Crystals of space group R-3m that contain carbon: Poisson's ratio and mean nearest-neighbour distance

Please find below the Poisson's ratio and mean nearest-neighbour distance of 9 crystals of space group R-3m that contain carbon, which I calculated with SevenNet-0 in SevenNet.

```
crystal  Poisson's ratio  mean nearest-neighbour distance (Å)
ScZrC2             0.257                               2.3529
Hf6TiC7            0.254                               2.2997
TaVCN              0.387                               2.1400
HfCrC2             0.258                               2.1490
ZrAlC2             0.261                               2.2352
NbCrC2             0.338                               2.1293
Hf6AlC7            0.263                               2.2882
Zr4C3O             0.302                               2.2907
Ta4NbC5            0.317                               2.2357
```

Crystals with a higher Poisson's ratio tend, on the whole, to have a smaller mean nearest-neighbour distance. An exception can be seen in Zr4C3O, whose Poisson's ratio (0.302) is higher than that of HfCrC2 (0.258), while its mean nearest-neighbour distance (2.2907 Å) is larger than that of HfCrC2 (2.1490 Å).